Computed maximum atomic spin moment, degree of spin polarisation near the Fermi level and density of states near the Fermi level across crystals that contain nickel

Here we look at 11 crystals that contain nickel. Their maximum atomic spin moment, degree of spin polarisation near the Fermi level and density of states near the Fermi level were calculated in the unnamed code with r2SCAN, and the table below shows the results. The structures entering these calculations come from an earlier relaxation with PBE. The column with the mean atomic mass is derived from the formula and does not come from the calculations.

```
crystal    structure  mean atomic mass (u)  max. spin moment of an atom (μB)  degree of spin polarisation (%)  DOS within 0.2 eV of the Fermi level (states/eV per atom)
MnNiPd2O4       C2/m                    49                               2.8                             43.6                                                      0.280
MnAlNiSi       F-43m                    42                               0.3                             65.0                                                      0.463
Fe7NiN2       P4/mmm                    48                               3.1                             65.9                                                      0.562
Mn3Co2Ni      P4/mmm                    57                               3.4                             83.3                                                      0.586
Fe2Co3Ni2       I4mm                    58                               2.9                             66.4                                                      0.786
FeCoNiPt        P4mm                    92                               3.1                             68.3                                                      0.803
NiPd       CsCl type                    83                               1.0                             78.4                                                      0.954
NiPd5          P-3m1                    98                               1.2                             52.3                                                      0.980
CoNiPt          P3m1                   104                               2.1                             68.4                                                      1.015
Co2NiRu3      P4/mmm                    80                               2.1                             20.9                                                      1.093
FeNi6Os         C2/m                    75                               3.3                             29.6                                                      1.095
```

For this set of crystals, the degree of spin polarisation near the Fermi level neither rises nor falls in any recognisable way with the density of states near the Fermi level. Of all the crystals here, Mn3Co2Ni has the highest degree of spin polarisation near the Fermi level (83.3 %), while Co2NiRu3 has the lowest (20.9 %).